### Results for crystals of space group P4_2/nmc: lattice parameter c, density and band gap

For 6 crystals of space group P4_2/nmc, the lattice parameter c, density and band gap were calculated with PW91 using GPAW, and the results are collected in the table below. The mean atomic mass needs no calculation, since it follows from the formula alone.

```json
[
  {"crystal": "ZrSe2", "mean atomic mass (u)": 83, "c (Å)": 6.72, "density (g/cm³)": 5.71, "band gap (eV)": 0.46},
  {"crystal": "ZrS2", "mean atomic mass (u)": 52, "c (Å)": 6.40, "density (g/cm³)": 4.14, "band gap (eV)": 0.82},
  {"crystal": "SnO2", "mean atomic mass (u)": 50, "c (Å)": 5.51, "density (g/cm³)": 7.08, "band gap (eV)": 0.88},
  {"crystal": "TiO2", "mean atomic mass (u)": 27, "c (Å)": 5.30, "density (g/cm³)": 4.35, "band gap (eV)": 2.51},
  {"crystal": "ZrO2", "mean atomic mass (u)": 41, "c (Å)": 5.26, "density (g/cm³)": 5.98, "band gap (eV)": 4.06},
  {"crystal": "HfO2", "mean atomic mass (u)": 70, "c (Å)": 5.22, "density (g/cm³)": 10.32, "band gap (eV)": 4.59}
]
```

Of the crystals in the table, ZrSe2 has the largest lattice parameter c (6.72 Å) and HfO2 the smallest lattice parameter c (5.22 Å). The order of the crystals by lattice parameter c is the exact reverse of their order by band gap throughout the table. The lattice parameter c increases steadily along the series ZrO2 5.26 Å, ZrS2 6.40 Å, ZrSe2 6.72 Å, in which a single element is replaced by the next one down its group. Averaged over the 3 crystals that contain zirconium, the lattice parameter c is 6.13 Å. The remaining crystals average 5.34 Å.

Volumes calculated with PW91 are generally slightly larger than measured values, which leads to densities that are slightly too low.